Crystals that contain sulfur compared by density and mean nearest-neighbour distance

The table below gives the calculated density and mean nearest-neighbour distance of 17 crystals that contain sulfur, obtained with SevenNet-0 in SevenNet 0.13.0. Note on the columns: the mean atomic mass is taken from the formula, not calculated.

<table>
<tr><th>crystal</th><th>structure</th><th>density (g/cm³)</th><th>mean atomic mass (u)</th><th>mean nearest-neighbour distance (Å)</th></tr>
<tr><td>HfS</td><td>WC type</td><td>10.148</td><td>105</td><td>2.612</td></tr>
<tr><td>Pb2SeS</td><td>P-4m2</td><td>5.740</td><td>131</td><td>2.882</td></tr>
<tr><td>CdS</td><td>NiAs type</td><td>5.679</td><td>72</td><td>2.764</td></tr>
<tr><td>Sn4TeSeS2</td><td>P2/m</td><td>5.615</td><td>93</td><td>2.957</td></tr>
<tr><td>Nb3CoS6</td><td>P6_322</td><td>5.186</td><td>53</td><td>2.381</td></tr>
<tr><td>SnS</td><td>Pnma</td><td>4.881</td><td>75</td><td>2.655</td></tr>
<tr><td>InS</td><td>I4/mcm</td><td>4.670</td><td>73</td><td>2.724</td></tr>
<tr><td>Ga2TeS</td><td>Fmmm</td><td>4.659</td><td>75</td><td>2.638</td></tr>
<tr><td>Mg3Hg2SeS4</td><td>R3m</td><td>4.473</td><td>68</td><td>2.525</td></tr>
<tr><td>BaVS3</td><td>P6_3/mmc</td><td>4.207</td><td>57</td><td>2.579</td></tr>
<tr><td>Sr2CrHgS4</td><td>P4/mmm</td><td>4.196</td><td>70</td><td>2.513</td></tr>
<tr><td>MgCdTeS</td><td>P3m1</td><td>4.131</td><td>74</td><td>2.572</td></tr>
<tr><td>Sr2SO</td><td>P4/mmm</td><td>4.023</td><td>56</td><td>2.832</td></tr>
<tr><td>Mg3HgSe2S2</td><td>P3m1</td><td>3.946</td><td>62</td><td>2.522</td></tr>
<tr><td>Y2CdS4</td><td>spinel</td><td>3.839</td><td>60</td><td>2.638</td></tr>
<tr><td>Li2Ga2SO3</td><td>Pc</td><td>3.668</td><td>29</td><td>1.963</td></tr>
<tr><td>SnS2</td><td>I-42d</td><td>3.300</td><td>61</td><td>2.431</td></tr>
</table>

On the whole, the density is higher where the mean atomic mass is higher. One exception is MgCdTeS, whose mean atomic mass of 74 u is higher than the 53 u of Nb3CoS6, whilst its density, 4.131 g/cm³, is lower than 5.186 g/cm³. Although its atoms are heavier, MgCdTeS is the less dense of the two. Its volume per atom is 29.78 Å³, against 16.97 Å³ for Nb3CoS6. The density ranges from 3.300 g/cm³ for SnS2 to 10.148 g/cm³ for HfS.